I ran PBEsol calculations in the unnamed plane-wave code for 14 scandium vacancies in crystals that contain nitrogen and collected their maximum shift of a host atom, maximum gap near the Fermi level and outward shift of the neighbours in the table below.

<table>
<tr><th>crystal</th><th>crystal structure</th><th>defect</th><th>max. shift of a host atom (Å)</th><th>max. gap near the Fermi level (eV)</th><th>mean outward shift of neighbours (Å)</th></tr>
<tr><td>ScAlN2</td><td>P4/mmm</td><td>Sc vacancy, cell of 31 atoms</td><td>0.077</td><td>1.42</td><td>0.0</td></tr>
<tr><td>Sc3Al2InN6</td><td>P3m1</td><td>Sc vacancy (site 3 of 3), cell of 47 atoms</td><td>0.123</td><td>0.65</td><td>0.1</td></tr>
<tr><td>Sc7AlN8</td><td>C2/m</td><td>Sc vacancy (site 1 of 4), cell of 31 atoms</td><td>0.158</td><td>0.51</td><td>0.1</td></tr>
<tr><td>Sc3AlGaN5</td><td>Cm</td><td>Sc vacancy (site 2 of 3), cell of 29 atoms</td><td>0.165</td><td>1.32</td><td>0.1</td></tr>
<tr><td>Sc3InN4</td><td>R-3m</td><td>Sc vacancy (site 1 of 2), cell of 31 atoms</td><td>0.135</td><td>1.03</td><td>0.1</td></tr>
<tr><td>Sc5InN6</td><td>P2/m</td><td>Sc vacancy (site 2 of 3), cell of 23 atoms</td><td>0.138</td><td>1.07</td><td>0.1</td></tr>
<tr><td>Sc3AlN4</td><td>C2/m</td><td>Sc vacancy (site 1 of 2), cell of 31 atoms</td><td>0.195</td><td>0.76</td><td>0.1</td></tr>
<tr><td>Sc6InN7</td><td>C2/m</td><td>Sc vacancy (site 3 of 3), cell of 41 atoms</td><td>0.154</td><td>0.75</td><td>0.1</td></tr>
<tr><td>Sc4AlInN6</td><td>C2/m</td><td>Sc vacancy (site 2 of 2), cell of 47 atoms</td><td>0.195</td><td>1.27</td><td>0.2</td></tr>
<tr><td>Sc3AlIn2N6</td><td>P31m</td><td>Sc vacancy, cell of 35 atoms</td><td>0.232</td><td>1.00</td><td>0.2</td></tr>
<tr><td>YSc3AlN5</td><td>Cm</td><td>Sc vacancy (site 3 of 3), cell of 49 atoms</td><td>0.227</td><td>0.51</td><td>0.2</td></tr>
<tr><td>ScInN2</td><td>R-3m</td><td>Sc vacancy, cell of 27 atoms</td><td>0.172</td><td>2.27</td><td>0.2</td></tr>
<tr><td>Y3Sc4GaN8</td><td>Pmmm</td><td>Sc vacancy, cell of 31 atoms</td><td>0.311</td><td>0.50</td><td>0.2</td></tr>
<tr><td>ScAl2InN4</td><td>I-4</td><td>Sc vacancy, cell of 31 atoms</td><td>0.391</td><td>1.09</td><td>0.4</td></tr>
</table>

The data show a positive link between outward shift of the neighbours and maximum shift of a host atom, although some crystals may not follow it. Not every crystal fits. Compared with the Sc vacancy in Sc3AlN4, the Sc vacancy in ScInN2 has a larger outward shift of the neighbours (0.2 Å versus 0.1 Å) but a smaller maximum shift of a host atom (0.172 Å versus 0.195 Å).